### Crystals that contain oxygen, with calculated effective electron mass and minimum direct gap

Calculations with optB86b-vdW in VASP 6.6.1 gave the effective electron mass and minimum direct gap shown here. The table contains 7 crystals that contain oxygen. Before these calculations, all structures were relaxed with PBE. The mean atomic mass was taken from the formula, not from the calculations.

| crystal | structure | mean atomic mass (u) | electron mass (mₑ) | minimum direct gap (eV) |
|---|---|---|---|---|
| NaO | Immm | 19.49 | 0.771 | 2.10 |
| Si3SnO8 | P-4 | 27.58 | 0.785 | 3.81 |
| SnS2O6 | Pa-3 | 30.98 | 0.357 | 2.07 |
| ScTaSi2O8 | I-4m2 | 34.17 | 1.820 | 3.81 |
| Mg2HfTiO6 | P4/mmm | 37.10 | 0.283 | 1.17 |
| Sr2ZrSnO6 | Pmna | 48.12 | 0.396 | 2.55 |
| CsO | Immm | 74.45 | 0.587 | 1.65 |

In most cases, the crystal with the larger effective electron mass also has the larger minimum direct gap. Some pairs break this pattern. NaO and Sr2ZrSnO6 go against this tendency. NaO has the larger effective electron mass of the two (0.771 mₑ against 0.396 mₑ). Yet its minimum direct gap is smaller (2.10 eV against 2.55 eV). NaO and Si3SnO8 agree closely in effective electron mass, with 0.771 mₑ and 0.785 mₑ. They differ clearly in minimum direct gap, with 2.10 eV and 3.81 eV.